The following table summarises the ionisation energy and mean nearest-neighbour distance of 13 films that contain silicon, each calculated with r2SCAN as implemented in VASP.

| crystal | crystal structure | film | ionisation energy (eV) | mean nearest-neighbour distance (Å) |
|---|---|---|---|---|
| TiSiO4(010) | Cmmm | 9.4 Å | 7.64 | 1.82 |
| MgSiO3(11-20) | R3c | 4.8 Å | 6.55 | 1.77 |
| Si2N2O(110) | Cmc2_1 | 18.9 Å | 6.94 | 1.66 |
| SiGeO4(001) | P2/c | 7.0 Å | 7.55 | 1.70 |
| TiSi3C4(11-20) | P3m1 | 7.8 Å | 4.79 | 1.85 |
| ZrSiGe2O8(010) | Cmmm | 9.6 Å | 7.16 | 1.82 |
| SiO2(0001) | P3_221 | 12.7 Å | 8.70 | 1.59 |
| BaMgSi(100) | P4/nmm | 9.2 Å | 2.48 | 2.91 |
| Mg2Si(111) | antifluorite | 7.3 Å | 3.48 | 2.70 |
| Si6GeC(010) | Cm | 7.3 Å | 5.05 | 2.10 |
| SiGe2C(11-20) | P3m1 | 8.8 Å | 4.68 | 2.07 |
| Rb2SiF6(110) | Fm-3m | 5.9 Å | 8.45 | 1.96 |
| BeSiAs2(110) | I-42d | 3.8 Å | 5.85 | 2.22 |

The mean nearest-neighbour distance ranges from 1.59 Å for SiO2(0001) to 2.91 Å for BaMgSi(100). In most cases, a higher ionisation energy goes together with a smaller mean nearest-neighbour distance. Rb2SiF6(110) is an exception to this trend: its ionisation energy is higher than that of MgSiO3(11-20) (8.45 eV against 6.55 eV), yet its mean nearest-neighbour distance is larger (1.96 Å against 1.77 Å).